For 8 crystals of three elements, we calculated the elastic constant C33, volume per atom and band gap with revPBE+D3(BJ), using SIESTA 5.4.2. The results are collected in the table below.

| crystal | C33 (GPa) | volume per atom (Å³) | band gap (eV) |
|---|---|---|---|
| ZnSiN2 (R3m) | 392 | 10.42 | 0.84 |
| ZnGeN2 (P3m1) | 301 | 11.77 | 0.00 |
| ZnSnN2 (P3m1) | 217 | 13.84 | 0.00 |
| Al3AsP2 (P3m1) | 166 | 20.78 | 1.29 |
| Zn3Se2S (I-4m2) | 85 | 21.94 | 1.79 |
| Ga2SeS (P-3m1) | 59 | 22.88 | 1.24 |
| In2SeS (P-3m1) | 59 | 27.66 | 0.59 |
| Rb2ICl (P4/mmm) | 35 | 36.64 | 3.70 |

Broadly, where the elastic constant C33 is higher, the volume per atom is smaller. Splitting the table, we find a mean elastic constant C33 of 303 GPa for the 3 crystals that contain nitrogen and of 81 GPa for all others.